# Computed minimum direct gap and surface energy across films with (11-20) faces that contain phosphorus

Here you will find 13 films with (11-20) faces that contain phosphorus together with their minimum direct gap and surface energy. Every value comes from a PBEsol calculation run in VASP.

| crystal | crystal structure | film | minimum direct gap (eV) | surface energy (J/m²) |
|---|---|---|---|---|
| Zn2PI(11-20) | R3m | 4.0 Å | 2.79 | 0.28 |
| Al3In2As3P2(11-20) | R3m | 4.1 Å | 1.97 | 0.59 |
| AlGa4AsP4(11-20) | R3m | 3.9 Å | 1.97 | 0.68 |
| Al2SbP(11-20) | R3m | 4.1 Å | 1.89 | 0.55 |
| GaAlP2(11-20) | P3m1 | 7.7 Å | 1.79 | 0.83 |
| In5As3P2(11-20) | R3m | 4.2 Å | 1.68 | 0.48 |
| Al3P2N(11-20) | P3m1 | 7.2 Å | 1.63 | 0.58 |
| AlGa4P5(11-20) | R3m | 7.7 Å | 1.56 | 0.89 |
| Al4GaP5(11-20) | R3m | 7.7 Å | 1.46 | 0.95 |
| Ga2PN(11-20) | P3m1 | 5.3 Å | 1.27 | 0.68 |
| AlGaSbP(11-20) | R3m | 8.3 Å | 1.16 | 0.55 |
| In2AsP(11-20) | R3m | 10.6 Å | 0.86 | 0.60 |
| In2BiP(11-20) | R3m | 8.8 Å | 0.63 | 0.32 |

Knowing the minimum direct gap of a crystal here tells you little about its surface energy. The highest surface energy in this set belongs to Al4GaP5(11-20) (0.95 J/m²). The lowest belongs to Zn2PI(11-20) (0.28 J/m²). Grouping the rows helps here: the crystals that contain gallium, 6 in all, have a mean surface energy of 0.76 J/m², and the others have a mean of 0.49 J/m².